### Crystals that contain silicon and their density and density of states near the Fermi level

Calculations with VASP at the PBE level furnish the density and density of states near the Fermi level of the 15 crystals that contain silicon collected in the following table.

| crystal | structure | density (g/cm³) | DOS within 0.2 eV of the Fermi level (states/eV per atom) |
|---|---|---|---|
| TaReSi4 | C2/m | 9.56 | 0.20 |
| LiBe2SiGe | P4/nmm | 2.94 | 0.21 |
| SiPb2 | Imm2 | 7.02 | 0.22 |
| Co2Pt2Si3Ge | Pm | 9.95 | 0.25 |
| SrAuSi3 | I4mm | 6.22 | 0.26 |
| HfWSi4 | F222 | 8.80 | 0.26 |
| CaSi2 | I4_1/amd | 2.57 | 0.27 |
| Ta2NbSiC2 | I4mm | 9.91 | 0.28 |
| CoNiPd2Si2Sn2 | Pm | 7.94 | 0.31 |
| ZrHfCu2Si4 | P4mm | 6.83 | 0.40 |
| Ni3Si4Ge | R3 | 5.73 | 0.40 |
| TiNiIr2Si4 | Pm | 8.81 | 0.56 |
| ZrTi2NiSi4 | Pm | 4.97 | 0.58 |
| Co2Ni2SiGe | P3m1 | 8.24 | 0.76 |
| Y2Si | R-3m | 3.83 | 1.10 |

Knowing the density of a crystal in this set would tell one little about its density of states near the Fermi level. At 1.10 states/eV per atom, the density of states near the Fermi level of Y2Si is the highest in the table, whereas that of TaReSi4, at 0.20 states/eV per atom, is the lowest.

These results do not show that all of the crystals can be made. Some of them have so far been described only on paper.